## Densities of states near the Fermi level in crystals of space group Cm

The table holds calculated densities of states near the Fermi level. It covers 11 crystals of space group Cm. The calculations used LDA in GPAW. The atomic positions and cells were relaxed with PBE+D3(BJ) before this step. The mean atomic mass is not a calculated result. It follows from the formula.

| crystal | mean atomic mass (u) | DOS within 0.2 eV of the Fermi level (states/eV per atom) |
|---|---|---|
| PdPt3Te4 | 150.3 | 0.515 |
| HfSnTeSe3 | 110.3 | 0.309 |
| AlInTe3 | 104.9 | 0.298 |
| TaMoSe4 | 98.8 | 0.538 |
| NbWSe2S2 | 83.1 | 0.502 |
| ZrSnSe3S | 79.8 | 0.244 |
| MoSnSe2S2 | 72.8 | 0.371 |
| Y2C2IBr | 68.1 | 0.287 |
| Y2BBr2N | 60.4 | 0.335 |
| CuBrCl | 59.6 | 0.713 |
| As2P5Cl3 | 41.1 | 0.237 |

No consistent relation between the density of states near the Fermi level and the mean atomic mass appears in this set. The highest density of states near the Fermi level belongs to CuBrCl, at 0.713 states/eV per atom. The lowest density of states near the Fermi level belongs to As2P5Cl3, at 0.237 states/eV per atom.

The calculations describe each crystal but not its preparation. Some of these crystals are purely theoretical.